We calculated the bulk modulus and longitudinal speed of sound for 11 crystals of space group P-43m with PBEsol in VASP 6.6.1. The results are given in the table.

```
crystal     bulk modulus (GPa)  longitudinal speed of sound (km/s)
Hg3PbTe4                 36.83                                 2.4
CuAg3I4                  37.44                                 2.9
MgHg3Te4                 39.95                                 2.9
ZnCd3Te4                 43.68                                 3.3
Zn4Te3O                  62.80                                 3.8
Zn3HgSe4                 61.52                                 3.9
MgBe3Se4                 69.48                                 5.4
Li4Zn4SbP3               62.13                                 5.4
Li4Zn4AsP3               67.97                                 5.8
Sc3AlN4                 158.24                                 8.1
Be4SO3                  167.35                                10.6
```

Reading down the column, we found the highest bulk modulus for Be4SO3 (167.35 GPa) and the lowest bulk modulus for Hg3PbTe4 (36.83 GPa). When the crystals were compared by bulk modulus and by longitudinal speed of sound, a higher bulk modulus was mostly matched by a higher longitudinal speed of sound. This did not hold for Zn4Te3O and Zn3HgSe4. Although the bulk modulus was higher for Zn4Te3O (62.80 GPa) than for Zn3HgSe4 (61.52 GPa), the longitudinal speed of sound of Zn4Te3O (3.8 km/s) was lower than that of Zn3HgSe4 (3.9 km/s). Averaged over the 4 crystals that contain tellurium, the bulk modulus was 45.81 GPa. The remaining crystals averaged 89.16 GPa.